# Computed values of lattice parameter a and formation energy for crystals of space group P321 that contain fluorine

For 8 crystals of space group P321 that contain fluorine, the lattice parameter a and formation energy given below were calculated with PBE+U, using VASP. Unlike the other columns, the mean atomic mass is obtained directly from the formula and not from the calculations.

| crystal | a (Å) | formation energy (eV/atom) | mean atomic mass (u) |
|---|---|---|---|
| LiMnAlF6 | 8.61 | -3.454 | 22.54 |
| LiMnGaF6 | 8.79 | -3.039 | 27.29 |
| NaMgCrF6 | 8.95 | -3.321 | 23.70 |
| LiMnInF6 | 9.17 | -2.963 | 32.30 |
| NaMnFeF6 | 9.19 | -2.884 | 27.53 |
| Na6Ti2CrF18 | 9.35 | -3.319 | 23.25 |
| NaFeHgF6 | 9.40 | -2.452 | 43.71 |
| InFeAgF6 | 9.62 | -2.374 | 43.61 |

The table shows a tendency for the lattice parameter a to rise with the formation energy. Contrary to this tendency, the lattice parameter a of LiMnInF6 (9.17 Å) is smaller than that of Na6Ti2CrF18 (9.35 Å), even though the formation energy of LiMnInF6 (-2.963 eV/atom) is higher than that of Na6Ti2CrF18 (-3.319 eV/atom).